The table that follows gathers 7 gallium-doped crystals together with their substitution energy and change in volume per atom. The values are not measured but calculated, with r2SCAN as implemented in the unnamed code.

| crystal | crystal structure | defect | substitution energy (eV) | change in volume (%) |
|---|---|---|---|---|
| Si9GeC4 | Cm | Ga-doped, cell of 28 atoms | 0.2 | 0.0 |
| MoSi2 | P6_222 | Ga-doped, cell of 27 atoms | 0.2 | 0.7 |
| NbAl10Mo | R-3 | Ga-doped, cell of 48 atoms | 0.3 | 0.0 |
| MgZnTe2 | R3m | Ga-doped, cell of 32 atoms | 1.2 | 1.3 |
| Si3GeO8 | P2/m | Ga-doped, cell of 48 atoms | 4.4 | 1.7 |
| Ti3AlC | Pm-3m | Ga-doped, cell of 40 atoms | -0.2 | -0.2 |
| Mg2SiO4 | P-3m1 | Ga-doped, cell of 42 atoms | 5.9 | 1.2 |

- Looking down the table, I see that the crystals with a higher substitution energy mostly show a larger change in volume per atom too.
- I note an exception in Ga-doped NbAl10Mo and Ga-doped MoSi2. Although Ga-doped NbAl10Mo has a higher substitution energy (0.3 eV) than Ga-doped MoSi2 (0.2 eV), its change in volume per atom of 0.0 % is smaller than the 0.7 % found for Ga-doped MoSi2.
- Of the crystals in the table, Ga-doped Mg2SiO4 has the highest substitution energy, 5.9 eV, and Ga-doped Ti3AlC the lowest, -0.2 eV.
- Averaged over the 4 crystals that contain silicon, the substitution energy is 2.7 eV. For the remaining crystals the mean is 0.4 eV.